## Results for crystals of space group P-43m: elastic constant C11 and minimum optical phonon frequency

We calculated the elastic constant C11 and minimum optical phonon frequency of 9 crystals of space group P-43m with PET-OMat-S, using UPET 0.3.1. The values are collected below.

| crystal | C11 (GPa) | min. optical phonon at Γ (cm⁻¹) |
|---|---|---|
| Zr4Co4Sb3P | 265.3 | 97.4 |
| Cu4SnN4 | 211.9 | 72.6 |
| Mg4MnN4 | 204.2 | 143.4 |
| Y3GaN4 | 137.2 | 141.8 |
| Sn5C3 | 116.2 | 69.1 |
| Na3CaYS4 | 56.8 | 81.1 |
| Au4BrN | 54.2 | 23.9 |
| Na3CaYSe4 | 46.8 | 43.2 |
| Na3CaYTe4 | 34.5 | 21.7 |

Across the table the minimum optical phonon frequency ranges from 21.7 cm⁻¹ for Na3CaYTe4 to 143.4 cm⁻¹ for Mg4MnN4. The elastic constant C11 and the minimum optical phonon frequency tend to rise together: where the elastic constant C11 is higher, the minimum optical phonon frequency is usually higher. An exception appears with Zr4Co4Sb3P, whose elastic constant C11 of 265.3 GPa exceeds that of Mg4MnN4 (204.2 GPa). Its minimum optical phonon frequency, 97.4 cm⁻¹, is nevertheless lower than that of Mg4MnN4, 143.4 cm⁻¹. A further case is Cu4SnN4 against Y3GaN4: elastic constant C11 of 211.9 GPa for Cu4SnN4 and 137.2 GPa for Y3GaN4, so Cu4SnN4 has the higher elastic constant C11, whereas the minimum optical phonon frequency of Cu4SnN4 is lower (72.6 cm⁻¹ against 141.8 cm⁻¹). The minimum optical phonon frequency decreases step by step down the group: Na3CaYS4 81.1 cm⁻¹, Na3CaYSe4 43.2 cm⁻¹, Na3CaYTe4 21.7 cm⁻¹. Among the 3 crystals that contain calcium, the minimum optical phonon frequency averages 48.7 cm⁻¹. The other crystals average 91.4 cm⁻¹.